A table of volumes per atom for crystals of three elements

Below are the volumes per atom of 19 crystals of three elements. They come from SevenNet-l3i5 calculations in SevenNet. Mean atomic masses are taken from the formula alone.

| crystal | structure | volume per atom (Å³) | mean atomic mass (u) |
|---|---|---|---|
| LiAlO2 | P6_3/mmc | 9.952 | 16 |
| Si5GeC6 | P3m1 | 10.789 | 24 |
| Si5SnC6 | Cm | 11.329 | 28 |
| CaPdH3 | cubic perovskite | 10.353 | 30 |
| InHO2 | Pmn2_1 | 10.409 | 37 |
| CoNiSi4 | I4_1/amd | 12.959 | 38 |
| Zn5CoO6 | P3m1 | 12.410 | 40 |
| HfTiO4 | P2/c | 12.953 | 48 |
| Zr2HfO6 | Immm | 11.222 | 51 |
| AlIn5N6 | P31m | 15.052 | 57 |
| Al2GaAs3 | P3m1 | 23.651 | 58 |
| GaIn2As3 | Imm2 | 27.645 | 87 |
| CoRu2Sn | P4_2/mmc | 14.755 | 95 |
| InTlS2 | I4/mcm | 27.086 | 96 |
| NaBiTe2 | R-3m | 33.600 | 122 |
| AgAuSn8 | C222 | 26.492 | 125 |
| CdHg3Se4 | R3m | 30.674 | 129 |
| GaAuTe2 | I4_1/amd | 25.033 | 130 |
| MnCoPt6 | P4mm | 14.967 | 161 |

NaBiTe2 has the largest volume per atom, 33.600 Å³. LiAlO2 has the smallest volume per atom, 9.952 Å³. Crystals with a larger volume per atom tend to have a higher mean atomic mass.

Compare GaIn2As3 with MnCoPt6. The volume per atom of GaIn2As3 is larger, at 27.645 Å³ against 14.967 Å³. But its mean atomic mass is lower, at 87 u against 161 u. For the 5 crystals that contain oxygen, the volume per atom averages 11.389 Å³. The remaining crystals average 20.313 Å³.